This entry collects calculated values of the formation energy and band gap for 10 crystals that contain gallium. All calculations were carried out in SIESTA at the vdW-DF-cx level.

| crystal | formation energy (eV/atom) | band gap (eV) |
|---|---|---|
| Ga5Sb3As2 (R3m) | -0.17 | 0.00 |
| Al2Ga2Sb3As (Cm) | -0.20 | 0.31 |
| GaInTe2 (P-6m2) | -0.30 | 0.17 |
| GaCuBr4 (C2/m) | -0.88 | 0.32 |
| Ga2In2SbAs3 (P3m1) | -0.15 | 0.00 |
| GaAl3N4 (P3m1) | -1.47 | 3.29 |
| GaAgSeS (I2_12_12_1) | -0.49 | 0.75 |
| GaInSb2 (R-3m) | 0.01 | 0.00 |
| Ga2In2Sb3As (Cm) | -0.12 | 0.00 |
| GaInSbAs (Cm) | -0.12 | 0.00 |

For the subset of 6 crystals that contain antimony, the average band gap amounts to 0.05 eV, whereas the other crystals give an average of 1.13 eV. A tendency can be seen for the band gap to be smaller in those crystals whose formation energy is higher. One departure from this pattern concerns Al2Ga2Sb3As and GaInTe2. The formation energy of Al2Ga2Sb3As is higher (-0.20 eV/atom against -0.30 eV/atom), while its band gap is larger (0.31 eV against 0.17 eV).